For 6 sulfur-doped crystals, the change in volume per atom and distance to the site's neighbours given here were computed with SevenNet-l3i5, using SevenNet.

```
crystal  crystal structure                     defect  change in volume (%)  mean distance to neighbours (Å)
Ga2AsN                P3m1  S-doped, cell of 32 atoms                  4.74                            2.462
InN               wurtzite  S-doped, cell of 36 atoms                  2.85                            2.493
Ta2VO6            P4_2/mnm  S-doped, cell of 36 atoms                  2.36                            2.352
ZrTi3O8               C222  S-doped, cell of 36 atoms                  2.63                            2.389
TaNbC2               P-6m2  S-doped, cell of 32 atoms                  2.18                            2.383
ZnWO4                 P2/c  S-doped, cell of 24 atoms                 21.67                            2.244
```

The largest change in volume per atom in the set belongs to S-doped ZnWO4 (21.67 %), and the smallest belongs to S-doped TaNbC2 (2.18 %). The distance to the site's neighbours and the change in volume per atom show no clear relation in this table.